**Calculated band gaps of crystals of three elements**

Consider the following 7 crystals of three elements. Their band gaps were calculated using VASP at the revM06 level, and the results are given in the table. Before these calculations were made, each structure was relaxed using r2SCAN. The mean atomic mass column is obtained from the formula alone, not from the computed results.

```
crystal	structure	band gap (eV)	mean atomic mass (u)
In2SnTe	I-42d	1.51	118.99
Sc2SnTe	I-42d	2.07	84.06
GaSnBr5	Immm	2.52	83.99
NbRhSi	half-Heusler	2.70	74.63
NbRhGe	half-Heusler	2.91	89.48
GaAlAs2	R3m	3.18	61.64
GaAlAs2	P-4m2	3.29	61.64
```

Of all the crystals listed, GaAlAs2 (P-4m2) has the largest band gap (3.29 eV) and In2SnTe the smallest (1.51 eV). Crystals with a higher mean atomic mass tend, on the whole, to have a smaller band gap. Compare NbRhGe with GaSnBr5. The mean atomic mass of NbRhGe is higher (89.48 u against 83.99 u), while its band gap is larger (2.91 eV against 2.52 eV). Taking the 3 crystals that contain tin on their own, we find a mean band gap of 2.03 eV. For the remainder the mean is 3.02 eV.